For this table we calculated the distance to the site's neighbours, change in volume per atom and maximum gap near the Fermi level of 6 point defects in crystals that contain silicon, using r2SCAN as implemented in the unnamed code.

```json
[
  {"crystal": "Si3Ge11", "crystal structure": "Cm", "defect": "In-doped, cell of 28 atoms", "mean distance to neighbours (Å)": 2.590, "change in volume (%)": 1.63, "max. gap near the Fermi level (eV)": 0.209},
  {"crystal": "Cu2HgSiTe4", "crystal structure": "I-42m", "defect": "Ge-doped, cell of 40 atoms", "mean distance to neighbours (Å)": 2.635, "change in volume (%)": 0.46, "max. gap near the Fermi level (eV)": 0.216},
  {"crystal": "RuSi", "crystal structure": "P2_13", "defect": "Tc-doped, cell of 32 atoms", "mean distance to neighbours (Å)": 2.695, "change in volume (%)": 0.18, "max. gap near the Fermi level (eV)": 0.219},
  {"crystal": "SiGe9", "crystal structure": "I-4", "defect": "P-doped, cell of 40 atoms", "mean distance to neighbours (Å)": 2.422, "change in volume (%)": 1.04, "max. gap near the Fermi level (eV)": 0.422},
  {"crystal": "SiS2", "crystal structure": "I-42d", "defect": "Ge-doped, cell of 48 atoms", "mean distance to neighbours (Å)": 2.228, "change in volume (%)": 0.51, "max. gap near the Fermi level (eV)": 3.314},
  {"crystal": "SiO2", "crystal structure": "Ibam", "defect": "8.33% Se", "mean distance to neighbours (Å)": 2.214, "change in volume (%)": 13.17, "max. gap near the Fermi level (eV)": 4.478}
]
```

At the upper end of the maximum gap near the Fermi level range is SiO2 with 8.33% Se, with 4.478 eV. At the lower end is In-doped Si3Ge11, with 0.209 eV. The distance to the site's neighbours mostly runs against the maximum gap near the Fermi level: when the maximum gap near the Fermi level is larger, the distance to the site's neighbours is usually smaller. The trend does not hold for Tc-doped RuSi and In-doped Si3Ge11. Tc-doped RuSi has a larger maximum gap near the Fermi level than In-doped Si3Ge11 (0.219 eV and 0.209 eV). Its distance to the site's neighbours of 2.695 Å is still larger than the 2.590 Å of In-doped Si3Ge11.